# Point defects in crystals that contain tellurium compared by defect formation energy and density of states near the Fermi level

Calculations with PBE+D3(BJ) in VASP give the defect formation energy and density of states near the Fermi level shown here. The set holds 16 point defects in crystals that contain tellurium.

```
crystal      crystal structure                                                       defect  defect formation energy (eV)  DOS within 0.4 eV of the Fermi level (states/eV per atom)
Nb2TeS3                   P3m1                   Nb vacancy (6-fold site), cell of 23 atoms                          5.90                                                      0.730
NbTeSe                    P3m1                            Se interstitial, cell of 37 atoms                          1.21                                                      0.591
VGaTe4                    P2/m   Ga-on-Te antisite (next to 1 Ga and 2 V), cell of 24 atoms                          0.91                                                      0.571
NiPtTe2                    R3m                          Te-on-Pt antisite, cell of 28 atoms                          1.00                                                      0.506
TiTeS                     P3m1                           Te-on-S antisite, cell of 27 atoms                          1.43                                                      0.450
Zr2Te3Se                  P3m1                            Se interstitial, cell of 25 atoms                          0.65                                                      0.437
PtSnTe4                   P2/m                          Sn-on-Pt antisite, cell of 24 atoms                          0.98                                                      0.434
SnTeS                     P3m1                             H interstitial, cell of 25 atoms                          0.51                                                      0.431
ZrSnTe4                   P3m1                             O interstitial, cell of 25 atoms                         -2.67                                                      0.422
W2Mo2Te7Se                  Pm   Te-on-W antisite (next to 2 Mo and 6 Te), cell of 24 atoms                          2.06                                                      0.382
TaTe2                     C2/m                             O interstitial, cell of 28 atoms                         -0.92                                                      0.381
Pt3TeSe5                    Cm  Te-on-Pt antisite (next to 5 Se and 1 Te), cell of 27 atoms                          1.55                                                      0.326
HfTeSe                    P3m1                                 Hf vacancy, cell of 26 atoms                          4.67                                                      0.323
Hf4Te3Se3S2               P3m1                   Te vacancy (site 3 of 3), cell of 35 atoms                          2.68                                                      0.314
HfTeS                     P3m1             Te-on-S antisite (site 3 of 4), cell of 36 atoms                          1.45                                                      0.260
ZrHfTe2Se2                P3m1                          Zr-on-Hf antisite, cell of 24 atoms                         -0.12                                                      0.247
```

Of all the crystals here, the Nb vacancy in Nb2TeS3 has the highest density of states near the Fermi level. Its value is 0.730 states/eV per atom. The lowest density of states near the Fermi level is that of the Zr-on-Hf antisite in ZrHfTe2Se2, 0.247 states/eV per atom. In this table, defect formation energy and density of states near the Fermi level show no clear relation. Of the crystals listed, 4 contain hafnium. On average their density of states near the Fermi level is 0.286 states/eV per atom, against 0.472 states/eV per atom for the rest.

Neutral defects are considered. Atoms are exchanged with the pure elements when the energies are computed.